### Calculated density, elastic constant C33, shear modulus and longitudinal speed of sound of crystals of space group R3m

Listed here are the density, elastic constant C33, shear modulus and longitudinal speed of sound of 10 crystals of space group R3m, as obtained from PET-MAD-S 1.6+D3(BJ) calculations run in UPET.

| crystal | density (g/cm³) | C33 (GPa) | shear modulus (GPa) | longitudinal speed of sound (km/s) |
|---|---|---|---|---|
| Hg2TeSe | 7.87 | 68.3 | 12 | 2.740 |
| ZnCd4Te3Se2 | 5.71 | 78.5 | 15 | 3.374 |
| Cd3Hg2Se2S3 | 6.19 | 82.3 | 13 | 3.438 |
| Zn2CdHgSe4 | 6.20 | 103.9 | 20 | 3.619 |
| AlIn4Sb5 | 5.46 | 87.0 | 22 | 3.720 |
| In5As3P2 | 5.31 | 110.5 | 26 | 4.250 |
| ZnSe | 5.36 | 120.0 | 29 | 4.366 |
| MgZn4Se2S3 | 4.25 | 126.3 | 29 | 4.996 |
| ZnAlPS | 3.27 | 155.3 | 42 | 6.420 |
| Al2AsP | 3.10 | 153.2 | 44 | 6.566 |

If one sorts the crystals by shear modulus, the longitudinal speed of sound mostly increases along with it: a higher shear modulus tends to come with a higher longitudinal speed of sound. Compare ZnCd4Te3Se2 with Cd3Hg2Se2S3. The shear modulus of ZnCd4Te3Se2 is higher (15 GPa against 13 GPa), while its longitudinal speed of sound is lower (3.374 km/s against 3.438 km/s), contrary to the tendency. The mean longitudinal speed of sound is 5.745 km/s for the 3 crystals that contain phosphorus and 3.750 km/s for all others. The longitudinal speed of sound ranges from 2.740 km/s for Hg2TeSe to 6.566 km/s for Al2AsP.